Elastic constant C11 and Debye temperature in a set of crystals of space group P4/mmm that contain tungsten

We calculated the elastic constant C11 and Debye temperature of 11 crystals of space group P4/mmm that contain tungsten with EAM, using LAMMPS 22 Jul 2025. The table shows the results.

| crystal | C11 (GPa) | elastic Debye temperature (K) |
|---|---|---|
| W3Mo | 493.4 | 391 |
| Ta5W4Mo | 343.7 | 313 |
| Ta3W | 341.8 | 281 |
| TaW2Mo | 434.2 | 359 |
| TiTaW2 | 366.4 | 339 |
| WMo3 | 468.7 | 432 |
| CuPt2W | 291.2 | 224 |
| Ta3WMo2 | 324.7 | 321 |
| NiPt2W | 231.9 | 219 |
| Ta4WMo5 | 346.5 | 344 |
| Ti2NiW | 227.1 | 358 |

WMo3 has the highest Debye temperature in the table, 432 K, and NiPt2W has the lowest, 219 K. The elastic constant C11 and the Debye temperature tend to rise together: a higher elastic constant C11 usually goes with a higher Debye temperature. Compared with Ti2NiW, Ta5W4Mo has a higher elastic constant C11 (343.7 GPa against 227.1 GPa) but a lower Debye temperature (313 K against 358 K), which runs against the trend. Grouping the crystals shows that the 6 which contain molybdenum reach a mean Debye temperature of 360 K, against 284 K for the others.